For 11 sheets that contain tantalum, LDA calculations in GPAW 26.7.0 yield the density of states near the Fermi level and work function shown in the table. The crystal structures come from an earlier relaxation with r2SCAN+D3(BJ).

| crystal | form | DOS within 0.2 eV of the Fermi level (states/eV per atom) | work function (eV) |
|---|---|---|---|
| Ta2PdSe6 | single layer | 0.1 | 5.42 |
| TaNbPdS6 | single layer | 0.2 | 5.86 |
| TaWMo2S8 | 2 layers | 0.3 | 6.08 |
| TaWMoS6 | single layer | 0.3 | 6.03 |
| TaWS4 | 2 layers | 0.4 | 6.18 |
| TaMoS4 | single layer | 0.5 | 6.26 |
| HfTaTe2S2 | 2 layers | 0.5 | 4.90 |
| HfTaTe4 | single layer | 0.5 | 4.74 |
| TaMoSe4 | single layer | 0.6 | 5.71 |
| TaSe2 | single layer | 0.6 | 4.93 |
| TaS2 | parallel, S over a hollow | 0.8 | 6.26 |

The work function gives no useful indication of the density of states near the Fermi level here. TaS2 has the highest density of states near the Fermi level in the table, at 0.8 states/eV per atom, and Ta2PdSe6 the lowest, at 0.1 states/eV per atom.